Calculations with PBE, carried out in Quantum ESPRESSO, provide the outward shift of the neighbours and maximum shift of a host atom of the 14 point defects in crystals that contain tellurium listed in the table below.

| crystal | crystal structure | defect | mean outward shift of neighbours (Å) | max. shift of a host atom (Å) |
|---|---|---|---|---|
| CdHgTeSe | Pmm2 | Se vacancy, cell of 31 atoms | -0.1 | 2.22 |
| Cd2TeSe | R3m | Te vacancy (site 2 of 2), cell of 31 atoms | -0.1 | 1.24 |
| Zn4CdHgTe6 | P3m1 | Zn-on-Te antisite (site 5 of 6), cell of 36 atoms | 0.0 | 1.02 |
| Cd4Te2SeS | P3m1 | Se vacancy, cell of 31 atoms | -0.1 | 0.95 |
| Pd2TeSe3 | P2_1 | Se vacancy (site 2 of 3), cell of 23 atoms | -0.1 | 0.67 |
| PbTe | rock salt | Te vacancy, cell of 31 atoms | -0.1 | 0.56 |
| Ge2Sb2Te5 | Cm | Ge vacancy (site 1 of 2), cell of 35 atoms | 0.0 | 0.38 |
| GeBi2Te4 | – | Te-on-Bi antisite, sheet, cell of 28 atoms | 0.1 | 0.29 |
| PdTe2 | Pa-3 | Te vacancy, cell of 23 atoms | 0.0 | 0.21 |
| Sc2TeSe2 | – | Te vacancy, sheet, cell of 34 atoms | 0.2 | 0.20 |
| Cs4CdHgTe2 | R-3m | Te vacancy, −2% biaxial strain in the (0001) plane, cell of 31 atoms | 0.0 | 0.18 |
| MgZnCd2Te4 | I-4 | Mg-on-Zn antisite, cell of 32 atoms | 0.1 | 0.10 |
| PtTeSe | P3m1 | Te vacancy, cell of 26 atoms | 0.0 | 0.09 |
| FeTe2 | Pnnm | Fe vacancy, cell of 23 atoms | 0.0 | 0.06 |

A tendency can be observed for the maximum shift of a host atom to be smaller in crystals whose outward shift of the neighbours is larger, though not without exceptions. The tendency does not hold for the Te-on-Bi antisite in GeBi2Te4 and the Te vacancy in PtTeSe. The outward shift of the neighbours is 0.1 Å for the Te-on-Bi antisite in GeBi2Te4 and 0.0 Å for the Te vacancy in PtTeSe, but the maximum shift of a host atom of the Te-on-Bi antisite in GeBi2Te4, 0.29 Å, is larger than the 0.09 Å of the Te vacancy in PtTeSe. Separating the 3 crystals that contain mercury from the remainder gives mean values of the maximum shift of a host atom of 1.14 Å and 0.43 Å, respectively.